# Data for molybdenum-doped crystals that contain tantalum: calculated density of states near the Fermi level, substitution energy and distance to the site's neighbours

We calculated the density of states near the Fermi level, substitution energy and distance to the site's neighbours of 11 molybdenum-doped crystals that contain tantalum with PBEsol. The calculations were run in VASP, and the results are collected in the table below.

```
crystal	crystal structure	defect	DOS within 0.4 eV of the Fermi level (states/eV per atom)	substitution energy (eV)	mean distance to neighbours (Å)
TaNbCo4	F-43m	Mo-doped, cell of 24 atoms	1.49	0.55	2.759
Ta	bcc	Mo-doped, cell of 32 atoms	1.22	-0.35	2.788
TaNbCo6	Fm-3m	Mo-doped, cell of 32 atoms	1.04	0.75	2.501
TaBe2	cubic Laves	Mo-doped, cell of 24 atoms	0.60	-0.48	2.683
MgTaZnRe	F-43m	Mo-doped, cell of 32 atoms	0.57	0.65	2.758
TaNbN	P3m1	Mo-doped, cell of 27 atoms	0.43	1.06	2.147
Ta4CN	P-3m1	Mo-doped, cell of 24 atoms	0.37	0.83	2.144
TaSi3C4	P3m1	Mo-doped, cell of 32 atoms	0.33	2.27	2.015
Hf2Ta3NbC6	P2/m	Mo-doped, cell of 24 atoms	0.32	1.61	2.242
TaSi2	P6_422	Mo-doped, cell of 27 atoms	0.30	0.13	2.663
Ta2C	CdI2 type	Mo-doped, cell of 27 atoms	0.30	0.74	2.143
```

The substitution energy ranges from -0.48 eV for Mo-doped TaBe2 to 2.27 eV for Mo-doped TaSi3C4. Broadly, the substitution energy moves against the distance to the site's neighbours: a larger distance to the site's neighbours mostly goes with a lower substitution energy. Compare Mo-doped Hf2Ta3NbC6 with Mo-doped Ta2C: the distance to the site's neighbours of Mo-doped Hf2Ta3NbC6 is larger (2.242 Å against 2.143 Å), while its substitution energy is higher (1.61 eV against 0.74 eV). This runs against the tendency. Another case that does not follow the tendency involves Mo-doped TaNbCo4 and Mo-doped TaBe2. With 2.759 Å, the distance to the site's neighbours of Mo-doped TaNbCo4 is larger than the 2.683 Å of Mo-doped TaBe2, while the substitution energy of Mo-doped TaNbCo4 is higher, 0.55 eV against -0.48 eV. Averaged over the 4 crystals that contain carbon, the substitution energy is 1.36 eV, compared with 0.33 eV for the rest. The defects are neutral, and their energies are for atoms exchanged with the pure elements.